Each row holds one of 13 point defects in crystals that contain carbon, together with its change in volume per atom and density of states near the Fermi level. The values come from PBEsol calculations run in VASP.

```
crystal	crystal structure	defect	change in volume (%)	DOS within 0.4 eV of the Fermi level (states/eV per atom)
ZrC	P6_3/mmc	N-doped, cell of 32 atoms	-0.6	0.1
Si5Ge2C3	I-4m2	6.67% N	0.3	0.2
Hf2Nb2CN3	Pm	Pb-doped, cell of 32 atoms	3.4	0.3
Zr2HfCN2	P3m1	11.1% P	1.6	0.3
TiTaNbC3	P-3m1	16.7% Sc	0.3	0.3
HfTiCN	R3m	25% O	0.3	0.3
Ti2Ta2NbC5	R3m	5% P	2.3	0.3
TaC	rock salt	Nb-doped, cell of 32 atoms	0.0	0.3
Nb2AsC	P6_3/mmc	25% N	-0.4	0.4
Ti4WC5	R-3m	25% Ag	3.3	0.4
Nb2CN	Imm2	25% S	5.3	0.5
TaSiC2	P6_3mc	25% N	-2.3	0.5
V2InC	P6_3/mmc	12.5% Cl, +1.5% biaxial strain in the (0001) plane	1.0	0.7
```

At the top end of the change in volume per atom range stands Nb2CN with 25% S with 5.3 %. The bottom end is TaSiC2 with 25% N with -2.3 %. As far as this table goes, density of states near the Fermi level does not follow change in volume per atom in any clear way.